## Maximum gap near the Fermi level and maximum atomic spin moment of point defects in crystals that contain oxygen

Below are 15 point defects in crystals that contain oxygen. Their maximum gap near the Fermi level and maximum atomic spin moment were calculated with LDA. The program was VASP. These calculations start from structures relaxed with PBEsol.

```
crystal    crystal structure                                      defect  max. gap near the Fermi level (eV)  max. spin moment of an atom (μB)
ZrO2                P4_2/nmc                   P-doped, cell of 24 atoms                               1.057                             0.264
GeO2                P4_2/mnm                   P-doped, cell of 24 atoms                               0.578                             0.370
Li2TaNbO6                 R3                  Ti-doped, cell of 40 atoms                               3.260                             0.133
Ba4Nb2O9              P6_3/m                   K-doped, cell of 30 atoms                               3.849                             0.101
La2SO2                 P-3m1            H interstitial, cell of 31 atoms                               2.287                             0.218
Ba2TiSnO6               Amm2                Sn vacancy, cell of 39 atoms                               2.511                             0.276
NaNO3                   R-3c                                    12.5% Ge                               2.879                             0.164
LaLuY2O6                P3m1                  Mg-doped, cell of 40 atoms                               3.898                             0.129
MgZn2CdO4                 Pm                Cd vacancy, cell of 31 atoms                               1.071                             0.267
HfTiO4                  P2/c                                      25% Bi                               1.272                             0.181
KNbO3                    R3m                  Ir-doped, cell of 45 atoms                               1.184                             0.940
GeSn3O8                 Immm  Sn vacancy (site 2 of 2), cell of 23 atoms                               1.051                             0.534
CaCO3                   R-3c                Ca vacancy, cell of 39 atoms                               4.948                             0.127
HfTi3O8                   Cm                   N-doped, cell of 36 atoms                               2.073                             0.409
CdAs2O6                P-31m                  Si-doped, cell of 27 atoms                               2.265                             0.084
```

The maximum atomic spin moment and the maximum gap near the Fermi level tend to move in opposite directions. There may be exceptions. Not every pair follows the trend. For Ti-doped Li2TaNbO6, the maximum atomic spin moment is 0.133 μB and the maximum gap near the Fermi level is 3.260 eV. For Si-doped CdAs2O6, they are 0.084 μB and 2.265 eV. So Ti-doped Li2TaNbO6 has the larger maximum atomic spin moment but the larger maximum gap near the Fermi level. Compare the Sn vacancy in Ba2TiSnO6 with HfTiO4 with 25% Bi. The maximum atomic spin moment is 0.276 μB for the Sn vacancy in Ba2TiSnO6 and 0.181 μB for HfTiO4 with 25% Bi. The Sn vacancy in Ba2TiSnO6 thus has the larger maximum atomic spin moment. Its maximum gap near the Fermi level is nevertheless larger, with 2.511 eV versus 1.272 eV. This is another exception. The maximum gap near the Fermi level ranges from 0.578 eV for P-doped GeO2 to 4.948 eV for the Ca vacancy in CaCO3.